Table of mean nearest-neighbour distance, transverse speed of sound and elastic constant C33 for crystals of space group P-6m2

Included here are 8 crystals of space group P-6m2, each with its mean nearest-neighbour distance, transverse speed of sound and elastic constant C33. The calculations were carried out in UPET at the PET-OMat-S level.

```
crystal      mean nearest-neighbour distance (Å)  transverse speed of sound (km/s)  C33 (GPa)
Mg4As2Te                                    2.60                              1.80      60.07
In3Ni6Cu2Ag                                 2.54                              2.24     210.38
TaNi6Si3Ge3                                 2.43                              2.98     351.29
Zr7V                                        3.05                              1.84     161.67
GaCu6Sn                                     2.61                              2.15     182.57
V5MoN6                                      2.08                              5.91     846.46
BaSc2Zr                                     3.22                              1.59      61.75
HfCrN2                                      2.11                              3.76     720.12
```

At 846.46 GPa, the elastic constant C33 of V5MoN6 is the highest in the table, whereas that of Mg4As2Te, at 60.07 GPa, is the lowest. As a rule, though not without exception, a higher elastic constant C33 is accompanied by a higher transverse speed of sound in this set. One counter-example is BaSc2Zr, whose elastic constant C33 of 61.75 GPa is higher than the 60.07 GPa of Mg4As2Te. Even so, its transverse speed of sound is lower, at 1.59 km/s compared with 1.80 km/s.